Overview of electron affinity, minimum direct gap and mean nearest-neighbour distance in films with (110) faces that contain arsenic

Here you will find 11 films with (110) faces that contain arsenic together with their electron affinity, minimum direct gap and mean nearest-neighbour distance. Every value comes from an r2SCAN calculation run in GPAW.

| crystal | crystal structure | film | electron affinity (eV) | minimum direct gap (eV) | mean nearest-neighbour distance (Å) |
|---|---|---|---|---|---|
| InAs(110) | zinc blende | 4.3 Å | 3.473 | 1.894 | 2.5859 |
| LiMgAs(110) | half-Heusler | 6.6 Å | 3.084 | 1.749 | 2.6119 |
| GaAs(110) | – | 8 Å, As at the surface | 3.913 | 1.682 | 2.4400 |
| Al7As5P2(110) | – | 14 Å, P at the surface | 4.429 | 1.672 | 2.4070 |
| AlAs(110) | zinc blende | 10.1 Å | 4.437 | 1.612 | 2.4394 |
| BAs(110) | zinc blende | 8.4 Å | 4.704 | 1.596 | 2.0353 |
| Al7Sb2As5(110) | – | 14 Å, Sb at the surface | 4.351 | 1.291 | 2.4620 |
| Ga2SbAs(110) | – | 8 Å, Sb at the surface | 3.860 | 1.280 | 2.4685 |
| BeSiAs2(110) | I-42d | 7.5 Å | 4.729 | 1.257 | 2.2554 |
| MgSnAs2(110) | I-42d | 10.8 Å | 4.323 | 1.226 | 2.5833 |
| TiRhAs(110) | half-Heusler | 4.1 Å | 3.791 | 0.673 | 2.3903 |

The largest mean nearest-neighbour distance in this set belongs to LiMgAs(110) (2.6119 Å). The smallest belongs to BAs(110) (2.0353 Å). Crystals with a larger mean nearest-neighbour distance tend to have a smaller electron affinity, though not in every case. One exception is Al7Sb2As5(110). Its mean nearest-neighbour distance is larger than that of TiRhAs(110) (2.4620 Å against 2.3903 Å), yet its electron affinity is larger (4.351 eV against 3.791 eV). For InAs(110) and MgSnAs2(110) the mean nearest-neighbour distance is almost the same (2.5859 Å versus 2.5833 Å), yet the electron affinity of InAs(110) is 3.473 eV and that of MgSnAs2(110) is 4.323 eV.